Here we look at 6 crystals that contain sodium. Their effective hole mass, effective electron mass and minimum direct gap, given in the table, come from calculations with PW91 carried out in SIESTA 5.4.2. The mean atomic mass in the table is not a result of the calculations but follows directly from the formula.

```
crystal      structure  hole mass (mₑ)  electron mass (mₑ)  minimum direct gap (eV)  mean atomic mass (u)
NaF          CsCl type           2.696               0.538                      6.1                 20.99
NaCl         CsCl type           1.287               0.364                      4.6                 29.22
Na5I2Cl3          C2/m           1.138               0.348                      3.6                 47.51
NaBr         CsCl type           1.013               0.289                      3.6                 51.45
NaI          CsCl type           0.765               0.246                      2.8                 74.95
Na2Se     antifluorite           0.782               0.242                      2.1                 41.65
```

Of all the crystals in the table, NaF has the largest minimum direct gap, 6.1 eV, and Na2Se the smallest, 2.1 eV. If we order the crystals by effective electron mass, the minimum direct gap mostly increases along the list, so a larger effective electron mass tends to come with a larger minimum direct gap. Along NaF 6.1 eV, NaCl 4.6 eV, NaBr 3.6 eV, NaI 2.8 eV, where only one element is exchanged for its heavier neighbour in the same group, the minimum direct gap goes down each time.